## Table of bulk modulus, estimated Vickers hardness and transverse speed of sound for crystals of three elements

The table below gives calculated bulk modulus, estimated Vickers hardness and transverse speed of sound for 8 crystals of three elements, obtained with SevenNet-l3i5 as implemented in SevenNet.

| crystal | bulk modulus (GPa) | estimated Vickers hardness (GPa) | transverse speed of sound (km/s) |
|---|---|---|---|
| GaInAs2 (P3m1) | 49.92 | 4 | 2.178 |
| GaIn3Sb4 (P-43m) | 35.29 | 2 | 1.576 |
| AlIn4P5 (R3m) | 63.37 | 6 | 2.975 |
| GeSn2N4 (P2_1/m) | 121.87 | 6 | 2.708 |
| B4PN3 (P-43m) | 369.52 | 30 | 7.564 |
| Ga2In3As5 (Imm2) | 51.69 | 4 | 2.181 |
| Al5AsP4 (R3m) | 82.80 | 6 | 3.886 |
| In3SbAs2 (P3m1) | 43.20 | 3 | 1.799 |

Across the set, bulk modulus ranges from 35.29 GPa for GaIn3Sb4 to 369.52 GPa for B4PN3. On the whole, bulk modulus and estimated Vickers hardness rise together: where the bulk modulus is higher, the estimated Vickers hardness tends to be higher as well. The 5 crystals that contain indium have a mean bulk modulus of 48.69 GPa. For the remaining entries the mean is 191.40 GPa.